## Point defects in crystals that contain rhodium: density of states near the Fermi level, outward shift of the neighbours and maximum shift of a host atom

This table gives density of states near the Fermi level, outward shift of the neighbours and maximum shift of a host atom for 17 point defects in crystals that contain rhodium. None of these values are measured. They come from r2SCAN calculations carried out in the unnamed code.

| crystal | crystal structure | defect | DOS within 0.4 eV of the Fermi level (states/eV per atom) | mean outward shift of neighbours (Å) | max. shift of a host atom (Å) |
|---|---|---|---|---|---|
| Pt5Rh3 | I4/mmm | Pt vacancy (next to 8 Pt and 4 Rh), −0.5% biaxial strain in the (001) plane, cell of 31 atoms | 1.5 | -0.06 | 0.1 |
| Pd2Rh | CdI2 type | Pd vacancy, cell of 26 atoms | 1.6 | -0.05 | 0.1 |
| Rh | fcc | Rh vacancy, cell of 26 atoms | 1.4 | -0.03 | 0.0 |
| RhRu3 | P-6m2 | Rh vacancy, cell of 35 atoms | 0.9 | -0.03 | 0.0 |
| PtRh | R-3m | Rh-on-Pt antisite, cell of 32 atoms | 1.5 | -0.02 | 0.0 |
| CuRh2Se4 | spinel | Cu vacancy, cell of 27 atoms | 0.5 | -0.02 | 0.0 |
| AlRh | CsCl type | Al vacancy, cell of 31 atoms | 0.2 | 0.02 | 0.1 |
| Al3Rh2Ru | P4/mmm | Rh-on-Ru antisite, cell of 24 atoms | 0.2 | 0.02 | 0.0 |
| YRh | CsCl type | Rh-on-Y antisite, cell of 32 atoms | 0.5 | 0.03 | 0.2 |
| CaRh2 | cubic Laves | Rh vacancy, cell of 23 atoms | 0.8 | 0.04 | 0.1 |
| HfRh3 | Cu3Au type | Hf-on-Rh antisite, cell of 32 atoms | 0.8 | 0.04 | 0.2 |
| K2RhF6 | P-3m1 | K vacancy, cell of 26 atoms | 0.4 | 0.05 | 0.1 |
| ThRh3 | Cu3Au type | Th-on-Rh antisite, cell of 32 atoms | 0.8 | 0.07 | 0.2 |
| Zr2Rh | I4/mcm | Zr-on-Rh antisite, cell of 24 atoms | 1.2 | 0.10 | 0.1 |
| ThRhSi3 | I4mm | Si-on-Rh antisite, cell of 25 atoms | 0.4 | 0.11 | 0.1 |
| RhGe | Pnma | Ge-on-Rh antisite, cell of 32 atoms | 0.3 | 0.18 | 0.3 |
| LaLuRh6B4 | P6/mmm | Lu-on-Rh antisite, cell of 36 atoms | 0.3 | 0.26 | 0.7 |

The outward shift of the neighbours is largest for the Lu-on-Rh antisite in LaLuRh6B4 (0.26 Å) and smallest for the Pt vacancy in Pt5Rh3 (-0.06 Å). Crystals with a larger maximum shift of a host atom mostly have a larger outward shift of the neighbours as well, though this is a tendency and not a strict rule. Compare the Pt vacancy in Pt5Rh3 with the Rh-on-Ru antisite in Al3Rh2Ru. Although the Pt vacancy in Pt5Rh3 has the larger maximum shift of a host atom (0.1 Å versus 0.0 Å), its outward shift of the neighbours of -0.06 Å is smaller than the 0.02 Å of the Rh-on-Ru antisite in Al3Rh2Ru.